**Calculated density, maximum atomic spin moment and volume per atom for crystals of space group Cmcm**

Here are 8 crystals of space group Cmcm. For each one we give the density, maximum atomic spin moment and volume per atom, calculated with PBEsol in the unnamed code.

```
crystal    density (g/cm³)  max. spin moment of an atom (μB)  volume per atom (Å³)
CsCuBrCl2             4.28                              0.50                  27.0
SrCoTeO               5.81                              0.67                  20.7
SrYCoO4               6.08                              0.76                  11.7
VSe                   6.46                              1.96                  16.7
FeNi6Pt              11.21                              2.86                  11.2
ThCrSe3               8.01                              2.96                  21.6
Fe4O3F5               4.64                              3.49                  10.9
Fe4O5                 6.05                              3.50                   9.3
```

CsCuBrCl2 has the largest volume per atom in the table, at 27.0 Å³. Fe4O5 has the smallest volume per atom, at 9.3 Å³. The volume per atom and the maximum atomic spin moment mostly move in opposite directions here. Where the volume per atom is larger, the maximum atomic spin moment is usually smaller. The tendency does not always hold. For ThCrSe3 the volume per atom is 21.6 Å³, for SrYCoO4 it is 11.7 Å³. The maximum atomic spin moment of ThCrSe3 is 2.96 μB, which is larger than the 0.76 μB of SrYCoO4. The 3 crystals that contain iron have a mean volume per atom of 10.5 Å³. For the others the mean is 19.5 Å³.